GPAW 26.7.0 was used with GLLB-SC to calculate band gaps. The calculations cover 7 crystals that contain antimony. The table below gives the results. PBEsol was used for an earlier relaxation of the crystal structures. The mean atomic mass is fixed by the composition. The calculations play no part in it.

| crystal | band gap (eV) | mean atomic mass (u) |
|---|---|---|
| CaMgCdSb2 (P3m1) | 1.2 | 84.06 |
| Ga3SbAs2 (Imm2) | 0.4 | 80.13 |
| Al4SbAs2P (I-4) | 2.0 | 51.31 |
| Cd2Sb2O7 (Fd-3m) | 2.1 | 52.76 |
| Al2SbP (R3m) | 1.2 | 51.67 |
| AlGa2Sb3 (Imm2) | 1.0 | 88.62 |
| NaSbN2 (R-3m) | 3.3 | 43.19 |

The band gap ranges from 0.4 eV for Ga3SbAs2 to 3.3 eV for NaSbN2. The band gap and the mean atomic mass mostly move in opposite directions. Where the band gap is larger, the mean atomic mass is usually lower. CaMgCdSb2 and Ga3SbAs2 are an example of an exception. Although the band gap of CaMgCdSb2 is larger, at 1.2 eV against 0.4 eV, its mean atomic mass is higher, at 84.06 u against 80.13 u.